Crystals of three elements: calculated maximum zone-centre phonon frequency without LO shift, Poisson's ratio, bulk modulus and Debye temperature

In this example we consider 9 crystals of three elements. For each of them the maximum zone-centre phonon frequency without LO shift, Poisson's ratio, bulk modulus and Debye temperature were calculated at the PET-MAD-S 1.6 level using UPET, and the results are collected in the following table.

| crystal | max. phonon at Γ, no LO shift (cm⁻¹) | Poisson's ratio | bulk modulus (GPa) | elastic Debye temperature (K) |
|---|---|---|---|---|
| ThTiB4 (Cmmm) | 853.3 | 0.15 | 179.3 | 656.57 |
| TaSiC2 (R3m) | 785.4 | 0.28 | 207.1 | 529.85 |
| HfWO4 (P4/mmm) | 680.3 | 0.27 | 274.4 | 542.77 |
| MoSiAs (P4/nmm) | 484.6 | 0.23 | 160.8 | 505.07 |
| Sc2SnSe4 (I-4m2) | 257.9 | 0.28 | 57.3 | 278.70 |
| CdSn3S4 (R-3m) | 239.7 | 0.33 | 60.5 | 243.98 |
| Al3Ga3Cd2 (P-4m2) | 219.2 | 0.41 | 67.3 | 189.57 |
| TlCuTe2 (I-42d) | 177.1 | 0.32 | 45.4 | 171.59 |
| InAu2Pd (P4/mmm) | 154.7 | 0.41 | 117.2 | 157.52 |

When we compare Poisson's ratio and Debye temperature, we find that they tend to move in opposite directions: a higher Poisson's ratio mostly goes with a lower Debye temperature. The trend does not hold for TaSiC2 and MoSiAs. Although the Poisson's ratio of TaSiC2 is higher (0.28 compared with 0.23), its Debye temperature of 529.85 K is higher than the 505.07 K of MoSiAs.